Mean nearest-neighbour distance and surface energy of films with (010) faces

Each row of the table belongs to one of 12 films with (010) faces and gives mean nearest-neighbour distance and surface energy, calculated with SevenNet-0 in SevenNet 0.13.0.

```
crystal,crystal structure,film,mean nearest-neighbour distance (Å),surface energy (J/m²)
MgMnS2(010),Cm,5.5 Å,2.42,0.49
Al4SbAs2P(010),Cm,6.1 Å,2.41,0.57
MgAl5(010),C2/m,8.8 Å,2.78,0.65
Ba2LaNbO6(010),C2/m,6.1 Å,2.15,0.76
AlBN2(010),Cm,5.4 Å,1.56,1.39
AlPd2(010),Pnma,8.2 Å,2.53,1.41
NaLiAl2O4(010),C2/m,7.1 Å,1.92,1.55
CoNiSiGe(010),Pmn2_1,5.3 Å,2.34,1.56
Si2N2O(010),Cmc2_1,8.3 Å,1.65,2.12
NbMo2(010),Fmmm,4.5 Å,2.66,2.33
Ta5NbC6(010),C2/m,9.5 Å,2.17,2.76
Ta2WMo(010),Immm,6.9 Å,2.71,2.80
```

Here, knowing the surface energy of a crystal says little about its mean nearest-neighbour distance. For Ta5NbC6(010) and Ta2WMo(010), similar values of surface energy, 2.76 J/m² and 2.80 J/m², come with distinct values of mean nearest-neighbour distance, 2.17 Å and 2.71 Å.